The table below lists the distance to the site's neighbours, change in volume per atom and substitution energy of 9 aluminium-doped crystals that contain indium, all calculated with PET-MAD-S 1.6 in UPET 0.3.1.

```
crystal,crystal structure,defect,mean distance to neighbours (Å),change in volume (%),substitution energy (eV)
GaInSb2,Cm,"Al-doped, cell of 32 atoms",2.905,-0.2,0.080
In2Ag3BiO6,C2/m,"Al-doped, cell of 36 atoms",1.958,-3.2,-3.171
Sc2GaInO6,R3,"Al-doped, cell of 40 atoms",1.962,-0.8,-2.853
GaIn2Sb2As,Cm,"Al-doped, cell of 36 atoms",2.616,0.1,-0.138
GaIn,CsCl type,"Al-doped, cell of 32 atoms",3.055,-0.4,0.260
ScInN2,R-3m,"Al-doped, cell of 28 atoms",2.143,-1.7,2.426
Li5In4,P-3m1,"Al-doped, cell of 36 atoms",3.085,-1.0,0.545
Ga2InN3,R3,"Al-doped, cell of 24 atoms",1.896,-3.5,-3.334
InAg6Sn,P4/mmm,"Al-doped, cell of 32 atoms",2.908,-1.4,-0.100
```

Looking at substitution energy alone, Al-doped ScInN2 leads with 2.426 eV, and Al-doped Ga2InN3 trails with −3.334 eV. Where the substitution energy is higher, the distance to the site's neighbours is mostly larger too. Not every pair fits. With a substitution energy of 2.426 eV, Al-doped ScInN2 is ahead of Al-doped InAg6Sn at −0.100 eV, but its distance to the site's neighbours of 2.143 Å is smaller than the 2.908 Å of Al-doped InAg6Sn.